### Electron affinity, ionisation energy and band gap for a set of films that contain gallium

Here we compare 8 films that contain gallium. For each one the table gives the electron affinity, ionisation energy and band gap. The values come from HSE06@PBE calculations in GPAW 26.7.0. Before these calculations we relax all structures with LDA.

```
crystal,crystal structure,film,electron affinity (eV),ionisation energy (eV),band gap (eV)
Al2GaP3(11-20),P3m1,5.8 Å,4.9,6.069,1.155
Ga2AsP(11-20),R3m,5.8 Å,4.7,5.534,0.803
Al2GaInO6(10-10),P-3m1,5.4 Å,4.0,7.486,3.443
Al2Ga2In2As5P(11-20),–,"8 Å, P at the surface",3.8,5.545,1.737
GaAl3As4(010),Cm,8.0 Å,3.5,5.819,2.280
GaP(10-10),wurtzite,9.9 Å,3.5,5.622,2.095
Al2Ga3P5(010),Cm,3.8 Å,3.5,6.228,2.777
RbGaBrF3(100),–,"7 Å, Br at the surface",2.3,7.822,5.492
```

Ga2AsP(11-20) shows the smallest band gap, 0.803 eV. RbGaBrF3(100) shows the largest, 5.492 eV. As a rule, a higher ionisation energy comes with a larger band gap. The rule is a tendency, not a law. An exception is Al2GaP3(11-20) against GaP(10-10). Its ionisation energy is higher (6.069 eV against 5.622 eV), yet its band gap is smaller (1.155 eV against 2.095 eV).